### Silicon-doped crystals and their calculated change in volume per atom and distance to the site's neighbours

Listed here are 14 silicon-doped crystals together with their change in volume per atom and distance to the site's neighbours, which were computed with MACE-MPA-0+D3(BJ) using MACE.

```
crystal     crystal structure                                                              defect  change in volume (%)  mean distance to neighbours (Å)
RuGe                    P2_13                                          Si-doped, cell of 32 atoms                -0.607                             2.76
Al3SbAs2                 P3m1                                          Si-doped, cell of 24 atoms                -1.654                             2.41
Ga3InTeSe3                 P1                                          Si-doped, cell of 32 atoms                -0.379                             2.41
GaSe                    P-6m2  Si-doped, +1% biaxial strain in the (0001) plane, cell of 32 atoms                -0.315                             2.40
Al2Ga2P3N                  C2                                          Si-doped, cell of 32 atoms                 4.334                             2.35
GeP                      C2/m                                          Si-doped, cell of 36 atoms                -0.357                             2.33
AlGaPN                   P3m1                                          Si-doped, cell of 36 atoms                -0.164                             2.33
Al4TeSeS2                P3m1                                          Si-doped, cell of 32 atoms                 0.132                             2.30
GeS2                 P4_2/nmc                                          Si-doped, cell of 24 atoms                -0.559                             2.15
ScGaIn2O6                  R3                                          Si-doped, cell of 40 atoms                -1.733                             1.86
AlGaO3                     R3                                          Si-doped, cell of 40 atoms                -0.086                             1.83
AlIn3N4                    Pm                                          Si-doped, cell of 32 atoms                -1.168                             1.81
AlBN2                    P3m1                                          Si-doped, cell of 36 atoms                 2.258                             1.71
GeBi2O5                Cmc2_1                                          Si-doped, cell of 32 atoms                -0.918                             1.66
```

Across these entries, the distance to the site's neighbours does not follow the change in volume per atom in any recognizable way. At one end of the range stands Si-doped RuGe, whose distance to the site's neighbours of 2.76 Å is the largest in the table, and at the other end Si-doped GeBi2O5, with 1.66 Å.